Exercise: substitution energy and maximum gap near the Fermi level of arsenic-doped crystals

This exercise uses calculated data for 8 arsenic-doped crystals. The table gives substitution energy and maximum gap near the Fermi level, obtained with r2SCAN in GPAW.

\begin{tabular}{lrrrr}
\hline
crystal & crystal structure & defect & substitution energy (eV) & max. gap near the Fermi level (eV) \\
\hline
MgZnTe2 & P-4m2 & As-doped, cell of 32 atoms & 1.80 & 2.01 \\
KNaSe & half-Heusler & As-doped, cell of 24 atoms & 3.17 & 1.51 \\
HgS & P3\_221 & As-doped, cell of 24 atoms & 1.41 & 0.72 \\
Si3Ge2 & C2/m & As-doped, cell of 30 atoms & 0.59 & 0.68 \\
GaCuSe2 & I-42d & As-doped, cell of 32 atoms & 2.53 & 0.63 \\
Si4Ge & R3m & As-doped, cell of 30 atoms & 0.55 & 0.61 \\
Si3Ge5 & Pmm2 & As-doped, cell of 32 atoms & 0.71 & 0.47 \\
Ru4Si3Ge & R3 & As-doped, cell of 32 atoms & 0.56 & 0.25 \\
\hline
\end{tabular}

For As-doped KNaSe the substitution energy is 3.17 eV, the highest value in the table. For As-doped Si4Ge it is 0.55 eV, the lowest value. There is a general trend between the maximum gap near the Fermi level and the substitution energy. It is not strict, but a larger maximum gap near the Fermi level mostly means a higher substitution energy. As-doped HgS and As-doped GaCuSe2 run against this tendency. Although As-doped HgS has the larger maximum gap near the Fermi level (0.72 eV, compared with 0.63 eV for As-doped GaCuSe2), its substitution energy of 1.41 eV is lower than the 2.53 eV of As-doped GaCuSe2.

Every defect in this exercise is neutral. The defect energies are taken relative to the pure elements.